Density of states near the Fermi level, density and volume per atom of crystals that contain platinum

Listed: density of states near the Fermi level, density and volume per atom of 11 crystals that contain platinum, computed with r2SCAN in the unnamed code.

| crystal | DOS within 0.2 eV of the Fermi level (states/eV per atom) | density (g/cm³) | volume per atom (Å³) |
|---|---|---|---|
| Ag3Pt (Pmmm) | 0.309 | 12.928 | 16.66 |
| Al2Pt (I4/mcm) | 0.349 | 8.585 | 16.06 |
| Al2NiPt (I4/mmm) | 0.398 | 9.661 | 13.22 |
| ThPt2Ge2 (I4/mmm) | 0.437 | 13.265 | 19.21 |
| Fe5Co4Pt (P4/mmm) | 0.463 | 9.860 | 11.96 |
| NbPt2Mo (Pmm2) | 0.482 | 15.367 | 15.64 |
| NaPt4Sb2 (R-3m) | 0.504 | 12.427 | 19.98 |
| AlPt2Mo (Pmm2) | 0.541 | 14.253 | 14.94 |
| Pt2WMo (Pmm2) | 0.619 | 18.315 | 15.19 |
| Th2Au3Pt (P-6m2) | 0.694 | 15.362 | 22.52 |
| NiPt (CsCl type) | 1.502 | 16.312 | 12.92 |

A tendency is seen: as the density rises, the density of states near the Fermi level mostly rises with it. The trend is not followed by Ag3Pt and Al2NiPt. The density of Ag3Pt is higher (12.928 g/cm³, against 9.661 g/cm³ for Al2NiPt), while the density of states near the Fermi level of Ag3Pt, at 0.309 states/eV per atom, is lower than the 0.398 states/eV per atom of Al2NiPt. At 1.502 states/eV per atom, the density of states near the Fermi level of NiPt is the highest in the table. The lowest is that of Ag3Pt, at 0.309 states/eV per atom.